## Comparison of crystals of space group R-3m by elastic constant C33, Poisson's ratio, elastic constant C13 and formation energy

The table lists elastic constant C33, Poisson's ratio, elastic constant C13 and formation energy for 6 crystals of space group R-3m, calculated with PBEsol in GPAW 26.7.0.

```json
[
  {"crystal": "NaYS2", "C33 (GPa)": 69.27, "Poisson's ratio": 0.2318, "C13 (GPa)": 26, "formation energy (eV/atom)": -1.913},
  {"crystal": "InBiTe2", "C33 (GPa)": 49.20, "Poisson's ratio": 0.2527, "C13 (GPa)": 30, "formation energy (eV/atom)": -0.229},
  {"crystal": "CdPbTe2", "C33 (GPa)": 69.69, "Poisson's ratio": 0.3332, "C13 (GPa)": 40, "formation energy (eV/atom)": -0.302},
  {"crystal": "MgSnN2", "C33 (GPa)": 344.09, "Poisson's ratio": 0.2050, "C13 (GPa)": 58, "formation energy (eV/atom)": -0.416},
  {"crystal": "Li2HCl", "C33 (GPa)": 66.49, "Poisson's ratio": 0.2333, "C13 (GPa)": 13, "formation energy (eV/atom)": -1.072},
  {"crystal": "Li5Zr2", "C33 (GPa)": 51.58, "Poisson's ratio": 0.2879, "C13 (GPa)": 14, "formation energy (eV/atom)": 0.398}
]
```

Crystals with a higher Poisson's ratio tend to have a higher formation energy as well. Not every pair follows the rule. The Poisson's ratio of NaYS2 is higher than that of MgSnN2, 0.2318 against 0.2050, yet its formation energy, -1.913 eV/atom, is lower than that of MgSnN2, -0.416 eV/atom. Of all entries, NaYS2 shows the lowest formation energy, -1.913 eV/atom, and Li5Zr2 the highest formation energy, 0.398 eV/atom.